The following table contains shear modulus and linear thermal expansion coefficient at 300 K for 9 crystals that contain rhodium. The values were calculated with UPET at the PET-OMAD-S level.

| crystal | shear modulus (GPa) | linear thermal expansion at 300 K (×10⁻⁶/K) |
|---|---|---|
| LiIn2Rh (Heusler) | 37.94 | 15 |
| Al3NiPtRh (P4mm) | 56.50 | 13 |
| InRh (CsCl type) | 31.84 | 12 |
| Pd3Rh (Cu3Au type) | 71.30 | 11 |
| PdRh (P4/mmm) | 102.67 | 11 |
| Al4NiRh3 (Im-3m) | 74.23 | 11 |
| Al2RhIr (P4/mmm) | 107.34 | 9 |
| Al3Rh2Ru (P-3m1) | 111.72 | 9 |
| PdRh3 (Cu3Au type) | 131.49 | 9 |

The linear thermal expansion coefficient at 300 K is mostly smaller where the shear modulus is higher. Against this trend, the linear thermal expansion coefficient at 300 K of LiIn2Rh (15 ×10⁻⁶/K) is larger than that of InRh (12 ×10⁻⁶/K), even though the shear modulus of LiIn2Rh (37.94 GPa) is higher than that of InRh (31.84 GPa). The highest shear modulus in the table is found for PdRh3 (131.49 GPa), the lowest for InRh (31.84 GPa).